Here we look at 15 crystals that contain iron. Their density, formation energy and mean nearest-neighbour distance were calculated in UPET with PET-OMat-S, and the table below shows the results. Unlike the other columns, the mean atomic mass was not calculated but simply follows from the formula of each crystal.

| crystal | structure | density (g/cm³) | formation energy (eV/atom) | mean atomic mass (u) | mean nearest-neighbour distance (Å) |
|---|---|---|---|---|---|
| FeW | Cmmm | 14.283 | 0.16 | 119.8 | 2.616 |
| TmInFe2 | Heusler | 9.536 | 0.14 | 98.9 | 2.817 |
| Fe4NiCu2Pt | Amm2 | 10.219 | 0.00 | 75.5 | 2.537 |
| Fe3Co | Fm-3m | 8.194 | -0.04 | 56.6 | 2.461 |
| FeCo2Sn3 | Cmmm | 8.341 | -0.05 | 88.3 | 2.632 |
| FeCoNi2Pt4 | Pmmm | 15.909 | -0.16 | 126.6 | 2.638 |
| FePt2 | P-3m1 | 16.883 | -0.18 | 148.7 | 2.645 |
| MnFe2PdPt2 | P4/mmm | 12.871 | -0.21 | 110.5 | 2.691 |
| TiFePd | Imma | 7.845 | -0.22 | 70.0 | 2.586 |
| FeCo3Ni4B4 | Amm2 | 8.125 | -0.26 | 42.6 | 2.113 |
| Hf3TaFe8 | P3m1 | 11.762 | -0.28 | 96.9 | 2.560 |
| YFe2B2 | I4/mmm | 6.018 | -0.44 | 44.4 | 2.187 |
| FeP | Pnma | 6.368 | -0.62 | 43.4 | 2.232 |
| CeFe2Si2 | I4/mmm | 6.692 | -0.66 | 61.6 | 2.444 |
| ZrFe2Si2 | I4/mmm | 6.232 | -0.66 | 51.8 | 2.381 |

On the whole, the formation energy rises along with the density: where the density is higher, the formation energy is usually higher too. Contrary to this tendency, FePt2 has a higher density than TmInFe2 (16.883 g/cm³ against 9.536 g/cm³), while its formation energy is lower (-0.18 eV/atom against 0.14 eV/atom).